## Computed values of formation energy, elastic constant C12 and elastic constant C33 for crystals that contain niobium

The table lists the formation energy, elastic constant C12 and elastic constant C33 of 14 crystals that contain niobium, calculated with r2SCAN in the unnamed code.

```
crystal             formation energy (eV/atom)  C12 (GPa)  C33 (GPa)
NbO2 (I4_1/a)                           -2.791     125.92      393.5
Rb2KNb3O9 (P3m1)                        -2.725      71.61      212.6
TaNbAg2O6 (R3)                          -2.146     131.20      243.3
Li2NbBiO6 (R-3)                         -2.037      57.52      227.8
ZrNb3N4 (P-6m2)                         -1.438     194.67      642.8
TaNb2N3 (R32)                           -1.336     209.58      828.2
LiNbCl3 (P6_3/mmc)                      -1.332      35.59       64.0
NbP (WC type)                           -1.099     113.42      408.5
HfTaNb2C4 (I-4m2)                       -0.830     117.31      676.0
HfTaNb2C4 (P4/mmm)                      -0.824     128.48      648.6
NbSi2 (P6_222)                          -0.538      68.68      469.4
Nb2SnC (P6_3/mmc)                       -0.516      99.45      272.4
Nb4Ru2CN (P-3m1)                        -0.515     197.80      457.3
Nb3Al2WC2 (P3m1)                        -0.482      97.67      318.1
```

The elastic constant C33 and the elastic constant C12 mostly rise together: crystals with a higher elastic constant C33 usually show a higher elastic constant C12. The tendency does not hold for NbSi2 and TaNbAg2O6. Although NbSi2 has a higher elastic constant C33 (469.4 GPa, compared with 243.3 GPa), its elastic constant C12 is lower: 68.68 GPa against 131.20 GPa.

The tendency also fails for HfTaNb2C4 (I-4m2) and Nb4Ru2CN. Of the two, HfTaNb2C4 (I-4m2) has the higher elastic constant C33, at 676.0 GPa against 457.3 GPa, while its elastic constant C12 (117.31 GPa) is lower than that of Nb4Ru2CN (197.80 GPa). Taking the 3 crystals that contain nitrogen as a group, their mean elastic constant C33 is 642.8 GPa, against 357.7 GPa for all others. The highest elastic constant C33 in the table belongs to TaNb2N3, the lowest elastic constant C33 to LiNbCl3.